The table below contains 20 films with (100) faces that contain antimony, together with their density of states near the Fermi level, mean nearest-neighbour distance and work function as calculated in VASP 6.6.1 with PBEsol.

```
crystal          crystal structure                     film  DOS within 0.2 eV of the Fermi level (states/eV per atom)  mean nearest-neighbour distance (Å)  work function (eV)
SrCu2Sb2(100)               P4/nmm                    4.5 Å                                                        0.4                               2.6560                3.90
In2SbP(100)                      –   12 Å, P at the surface                                                        0.6                               2.8070                4.47
In5Sb3As2(100)                   –  14 Å, As at the surface                                                        0.4                               2.8547                4.24
CoSbS(100)                  Pmn2_1                    8.9 Å                                                        0.7                               2.2325                4.83
CoSb2O6(100)              P4_2/mnm                    7.0 Å                                                        0.3                               1.9632                6.23
Sr2SnSbP2(100)                   –   9 Å, Sb at the surface                                                        0.4                               2.6374                3.68
GaPt2Sb(100)                Pmn2_1                    3.8 Å                                                        0.6                               2.5418                4.41
GaPd2Sb(100)                Pmn2_1                    5.6 Å                                                        0.5                               2.5252                4.62
InAu2Sb(100)                  Pmmn                    4.3 Å                                                        0.8                               2.7589                4.32
LaCuSb2(100)                P4/nmm                    6.5 Å                                                        0.5                               2.8171                4.04
AlIn2Sb2N(100)               I-4m2                    4.1 Å                                                        0.2                               2.3635                4.48
TiGeSb(100)                 P4/nmm                    5.5 Å                                                        0.9                               2.7132                4.33
Ga2InSb2As(100)              I-4m2                    8.3 Å                                                        0.5                               2.7745                4.43
PrSbTe(100)                 P4/nmm                    4.3 Å                                                        2.2                               2.9978                4.86
InCo2Sb(100)                  P2_1                    9.9 Å                                                        1.0                               2.5015                4.22
KNi2Sb2P2(100)                Immm                   12.6 Å                                                        0.5                               2.4141                3.92
InSb(100)                    I-4m2                   17.4 Å                                                        0.4                               2.9694                4.23
In2SbAs(100)                     –  12 Å, As at the surface                                                        0.4                               2.8899                4.45
TiGaSb(100)                   Fdd2                    6.6 Å                                                        0.9                               2.6669                4.15
MgSb2(100)                  P2_1/m                    9.1 Å                                                        0.4                               2.8884                4.38
```

Knowing the mean nearest-neighbour distance of a crystal in this table gives no clear indication of its work function. For the 3 crystals that contain cobalt, the work function averages 5.09 eV. The other crystals average 4.29 eV. Among these crystals, the work function of CoSb2O6(100) is the largest, at 6.23 eV. That of Sr2SnSbP2(100) is the smallest, at 3.68 eV.